# Results for crystals of space group I-4: band gaps

For 13 crystals of space group I-4, the band gaps were calculated with PBEsol, using VASP 6.6.1, and are collected in the table. Structural relaxation had been carried out separately, with PBE, prior to these calculations. No calculation is involved in the mean atomic mass, which is fixed by the formula.

```
crystal     band gap (eV)  mean atomic mass (u)
Hf2VAlO8              1.7                  46.9
SrCaMo2O8             3.5                  37.3
ZnGa2Te4              0.9                 102.2
BaNiSnTe4             0.0                 117.9
Li2ZnSnSe4            1.4                  64.2
Ge5SnN8               1.0                  42.4
ZrHfGe2O8             3.8                  45.2
BaFeSnTe4             0.0                 117.5
GaInCu2Se4            0.0                  78.4
Zr2SiPbO8             1.9                  45.5
SiO2                  5.7                  20.0
AlCuSiSe4             1.6                  62.1
BaCuSnTe4             0.0                 118.6
```

A mean band gap of 3.3 eV is found for the 5 crystals that contain oxygen. For the others, the mean is 0.6 eV. Where the mean atomic mass is higher, the band gap is usually smaller. Not all crystals follow this pattern. For Hf2VAlO8, the mean atomic mass is 46.9 u and thus higher than the 42.4 u of Ge5SnN8, while the band gap of Hf2VAlO8 (1.7 eV) is larger than that of Ge5SnN8 (1.0 eV).